Crystals that contain sodium, density, mean nearest-neighbour distance and minimum optical phonon frequency from calculation

We report calculated density, mean nearest-neighbour distance and minimum optical phonon frequency for 6 crystals that contain sodium. Calculations used PET-OMat-S in UPET.

| crystal | structure | density (g/cm³) | mean nearest-neighbour distance (Å) | min. optical phonon at Γ (cm⁻¹) |
|---|---|---|---|---|
| NaLaBiI | P4/mmm | 5.7 | 3.31 | 32.5 |
| NaLaSbI | P4/mmm | 4.8 | 3.26 | 36.2 |
| Na2ZnGeO4 | P-3m1 | 3.7 | 2.08 | -135.2 |
| Na3PSe4 | I-43m | 3.4 | 2.53 | 61.1 |
| Na2Al2SiAs | P4mm | 2.6 | 2.76 | 103.8 |
| Na3CrCl6 | P-31c | 2.2 | 2.50 | 44.5 |

- The density ranges from 2.2 g/cm³ for Na3CrCl6 to 5.7 g/cm³ for NaLaBiI.
- In most cases the minimum optical phonon frequency is lower where the density is higher.
- Compared with Na2ZnGeO4, NaLaBiI has a higher density (5.7 g/cm³ against 3.7 g/cm³), while its minimum optical phonon frequency is higher (32.5 cm⁻¹ against -135.2 cm⁻¹).

Convention: imaginary phonon frequencies appear as negative numbers in the table. Any such value signals that the structure is not stable as given.